A table of Fermi velocities for crystals of three elements

Calculations with rVV10 in Quantum ESPRESSO supply the Fermi velocities of 10 crystals of three elements, which the following table sets side by side. A prior relaxation with r2SCAN fixes the crystal structures used here. We take the mean atomic mass straight from each formula rather than from the calculations.

| crystal | structure | mean Fermi velocity (×10⁵ m/s) | mean atomic mass (u) |
|---|---|---|---|
| GeSnPb2 | P-4m2 | 6.98 | 151.4 |
| HgPtSi | half-Heusler | 8.33 | 141.3 |
| CdPtSi | half-Heusler | 9.40 | 111.9 |
| TaWSi2 | R-3m | 4.60 | 105.2 |
| ZnPtSi | half-Heusler | 10.02 | 96.2 |
| TaMoSi2 | R-3m | 3.69 | 83.3 |
| MgGaIn2 | I-4m2 | 12.45 | 80.9 |
| LiPtSi | half-Heusler | 8.22 | 76.7 |
| CuSbS2 | R3m | 4.55 | 62.4 |
| MgGaCu2 | I-4m2 | 8.54 | 55.3 |

No crystal here has a Fermi velocity above that of MgGaIn2, 12.45 ×10⁵ m/s, and none falls below that of TaMoSi2, 3.69 ×10⁵ m/s. In these crystals, the Fermi velocity does not follow the mean atomic mass in any clear way. The series ZnPtSi 10.02 ×10⁵ m/s, CdPtSi 9.40 ×10⁵ m/s, HgPtSi 8.33 ×10⁵ m/s changes a single element down its group, and the Fermi velocity decreases throughout.